Below are 13 vanadium-doped crystals with their substitution energy and density of states near the Fermi level. The values come from PBEsol calculations in VASP.

| crystal | crystal structure | defect | substitution energy (eV) | DOS within 0.4 eV of the Fermi level (states/eV per atom) |
|---|---|---|---|---|
| Hf2SiGeTe2 | P-4m2 | V-doped, cell of 24 atoms | 1.8 | 0.29 |
| Zr3Hf2NbN6 | P3m1 | V-doped, cell of 48 atoms | 1.0 | 0.30 |
| NbAl3 | I4/mmm | V-doped, cell of 36 atoms | 0.7 | 0.17 |
| TiTaC2 | R-3m | V-doped, cell of 32 atoms | 0.6 | 0.31 |
| TiReSi | P-62m | V-doped, cell of 27 atoms | 0.5 | 0.42 |
| TaNb2N3 | P-6m2 | V-doped, +1.5% biaxial strain in the (0001) plane, cell of 24 atoms | 0.5 | 0.16 |
| Ti2NbN3 | I4/mmm | V-doped, cell of 30 atoms | 0.0 | 0.44 |
| NbCr2 | cubic Laves | V-doped, cell of 24 atoms | -0.2 | 1.07 |
| FeAu7 | I4/mmm | V-doped, cell of 32 atoms | -0.3 | 0.74 |
| Ru | fcc | V-doped, cell of 27 atoms | -0.4 | 1.08 |
| MnCrAs | P4/nmm | V-doped, cell of 24 atoms | -0.4 | 0.93 |
| WMo3N4 | P-3m1 | V-doped, cell of 32 atoms | -2.0 | 0.42 |
| OsO2 | P4_2/mnm | V-doped, cell of 24 atoms | -3.9 | 0.72 |

The extremes of density of states near the Fermi level are V-doped Ru with 1.08 states/eV per atom and V-doped TaNb2N3 with 0.16 states/eV per atom. On the whole, the density of states near the Fermi level is lower where the substitution energy is higher. The tendency does not hold for V-doped NbCr2 and V-doped WMo3N4. Although V-doped NbCr2 has the higher substitution energy of the two (-0.2 eV, -2.0 eV), its density of states near the Fermi level of 1.07 states/eV per atom is higher than the 0.42 states/eV per atom of V-doped WMo3N4. Splitting the table, the 4 crystals that contain nitrogen average 0.33 states/eV per atom in density of states near the Fermi level, while the others average 0.64 states/eV per atom.

Energies are given for neutral defects, taking the pure elements as the source and sink of atoms.